For 6 point defects in crystals that contain zinc, the table gives the substitution energy, maximum gap near the Fermi level, distance to the site's neighbours and change in volume per atom as PBEsol calculations in the unnamed code yield them.

```
crystal,crystal structure,defect,substitution energy (eV),max. gap near the Fermi level (eV),mean distance to neighbours (Å),change in volume (%)
ZnSiP2,I-42d,"Sb-doped, cell of 32 atoms",2.171,0.825,2.5457,2.48
Zn2SiO4,I-42d,"In-doped, cell of 42 atoms",1.560,2.289,2.1244,2.34
ZnSnP2,I-42d,"Er-doped, cell of 32 atoms",-0.207,0.724,2.6661,0.97
Cu2ZnSnS4,I-4,"Y-doped, cell of 32 atoms",-2.800,0.272,2.5742,0.89
Mg2ZnCdO4,P3m1,"N-doped, cell of 32 atoms",4.302,0.923,2.0026,-0.35
MgZn2O3,P3m1,"Li-doped, cell of 48 atoms",0.636,1.395,1.9858,-0.69
```

Y-doped Cu2ZnSnS4 has the smallest maximum gap near the Fermi level of the set and In-doped Zn2SiO4 the largest, with 0.272 eV and 2.289 eV. On the whole, the distance to the site's neighbours falls as the maximum gap near the Fermi level rises: where the maximum gap near the Fermi level is larger, the distance to the site's neighbours is mostly smaller. In-doped Zn2SiO4 and N-doped Mg2ZnCdO4 run against this trend: In-doped Zn2SiO4 has the larger maximum gap near the Fermi level (2.289 eV against 0.923 eV), yet its distance to the site's neighbours is larger, 2.1244 Å against 2.0026 Å. The 3 crystals that contain oxygen have a mean maximum gap near the Fermi level of 1.536 eV, the others one of 0.607 eV. The defects are neutral, and their energies refer to atoms exchanged with the pure elements.